## Table of band gap and ionisation energy for sheets that contain tin

The band gap and ionisation energy given here for 7 sheets that contain tin are calculated values (PBE0@PBE, GPAW). Prior to these calculations, the crystal structures were relaxed with PBEsol.

```
crystal,band gap (eV),ionisation energy (eV)
PtSnSe2S2,2.161,6.3
PtSnSeS3,2.450,6.7
SnSe2,2.077,6.8
PtSnS4,2.772,7.1
SnS2,3.109,7.7
SnSO4,6.282,9.1
SnO2,5.107,10.1
```

In general, the ionisation energy is higher where the band gap is larger. An exception is PtSnSe2S2: its band gap is larger than that of SnSe2 (2.161 eV against 2.077 eV), yet its ionisation energy is lower (6.3 eV against 6.8 eV).